This entry collects elastic constant C33 and mean nearest-neighbour distance of 10 crystals of three elements. We calculated everything with MACE-MPA-0, using MACE.

| crystal | structure | C33 (GPa) | mean nearest-neighbour distance (Å) |
|---|---|---|---|
| CuPdSn | I4/mmm | 139.09 | 2.68 |
| VWAs2 | P-3m1 | 406.55 | 2.50 |
| MnFe2Ni9 | P4/mmm | 293.06 | 2.50 |
| Co2Ni9Pt | P4/mmm | 311.22 | 2.49 |
| Zr4MoN5 | R-3m | 319.38 | 2.27 |
| LiPO2 | R-3m | 172.35 | 2.12 |
| TiTaN2 | P-6 | 521.47 | 2.05 |
| YSb5O12 | R-3m | 143.19 | 2.04 |
| V6PN2 | P-31m | 306.74 | 2.01 |
| TiSiO4 | P-3m1 | 218.86 | 1.70 |

In this table, mean nearest-neighbour distance and elastic constant C33 don't show any clear relation. The mean nearest-neighbour distance runs from 1.70 Å for TiSiO4 up to 2.68 Å for CuPdSn.